### Results for boron-doped crystals: change in volume per atom and distance to the site's neighbours

The table lists the change in volume per atom and distance to the site's neighbours of 7 boron-doped crystals. All values were calculated with PET-OMAD-S in UPET 0.3.1.

| crystal | crystal structure | defect | change in volume (%) | mean distance to neighbours (Å) |
|---|---|---|---|---|
| SiC | Imm2 | B-doped, +2.25% biaxial strain in the (110) plane, cell of 32 atoms | 0.5 | 1.954 |
| Nb4N3 | I4/mmm | B-doped, cell of 35 atoms | 1.1 | 2.177 |
| WN | WC type | B-doped, cell of 36 atoms | 0.4 | 2.194 |
| WC | WC type | B-doped, −1.5% biaxial strain in the (0001) plane, cell of 36 atoms | 0.3 | 2.199 |
| TaNbCN | P3m1 | B-doped, cell of 36 atoms | 1.0 | 2.277 |
| ZnCdTe2 | P-4m2 | B-doped, cell of 32 atoms | -2.1 | 2.331 |
| Ag | hcp | B-doped, cell of 36 atoms | 0.2 | 2.956 |

The change in volume per atom and the distance to the site's neighbours tend to move in opposite directions. Where the change in volume per atom is larger, the distance to the site's neighbours is mostly smaller. B-doped TaNbCN and B-doped WN go against this tendency. The change in volume per atom of B-doped TaNbCN is larger, 1.0 % against 0.4 %. Yet its distance to the site's neighbours is larger, 2.277 Å against 2.194 Å. The 3 crystals that contain carbon have a mean distance to the site's neighbours of 2.143 Å. For the others, the mean is 2.414 Å. The distance to the site's neighbours is largest for B-doped Ag, with 2.956 Å. It is smallest for B-doped SiC, with 1.954 Å.